# Band gaps of crystals of four elements

The 8 crystals of four elements in the table below were treated with WC in GPAW, and their calculated band gaps are listed. The crystal structures used in these calculations had previously been relaxed with LDA. The mean atomic mass is not a calculated quantity but follows directly from the chemical formula.

\begin{tabular}{lrr}
\hline
crystal & band gap (eV) & mean atomic mass (u) \\
\hline
CsPbI2Br (Pmmm) & 1.97 & 135 \\
Ba2TiSnO6 (Pmm2) & 2.32 & 54 \\
BaRu2PbO6 (Imm2) & 0.00 & 64 \\
Cs4WSeO6 (P3) & 2.29 & 74 \\
ReWMo2O12 (Imm2) & 0.00 & 47 \\
HgPbSeS (P3m1) & 0.39 & 130 \\
FeCoIrSi (F-43m) & 0.00 & 84 \\
LuNi2B2C (I4/mmm) & 0.00 & 54 \\
\hline
\end{tabular}

Within this set, the mean atomic mass does not vary with the band gap in any systematic way.